Formation energy, volume per atom and density across a set of crystals of space group I-42m

I ran MACE-MPA-0 calculations in MACE for 15 crystals of space group I-42m, and the table gives the resulting formation energy, volume per atom and density. Unlike the other columns, the mean atomic mass came from the formula alone.

```
crystal,formation energy (eV/atom),mean atomic mass (u),volume per atom (Å³),density (g/cm³)
In4Sn3Pb,0.055,128,28.751,7.4
MnFeCo6Ni6Pt2,-0.042,75,11.774,10.6
AlNi2AgTe4,-0.181,95,27.298,5.8
Mn2InAgTe4,-0.250,105,33.732,5.2
ZnAu2SnSe4,-0.251,112,26.971,6.9
FeCu2SnS4,-0.341,54,20.124,4.4
MnCu2SnSe4,-0.348,77,24.291,5.3
Li3SbS4,-0.857,34,22.179,2.5
BaRu2PbO6,-1.461,64,13.137,8.1
YTlSn2O6,-1.962,63,13.651,7.6
BaSrTa2N2O4,-2.440,68,13.891,8.1
ScAl2InO6,-2.727,31,9.949,5.2
Zr3SnO8,-3.044,43,11.827,6.1
NaLaTi2O6,-3.180,35,11.802,5.0
LaYAl2O6,-3.435,38,10.793,5.8
```

The volume per atom ranged from 9.949 Å³ for ScAl2InO6 up to 33.732 Å³ for Mn2InAgTe4. There was a general tendency for a larger volume per atom to go with a higher mean atomic mass.

One exception was Li3SbS4: its volume per atom was larger than that of MnFeCo6Ni6Pt2 (22.179 Å³ against 11.774 Å³), yet its mean atomic mass was lower (34 u against 75 u). With almost equal volume per atom, 11.774 Å³ for MnFeCo6Ni6Pt2 and 11.802 Å³ for NaLaTi2O6, the two still differed clearly in mean atomic mass, 75 u against 35 u.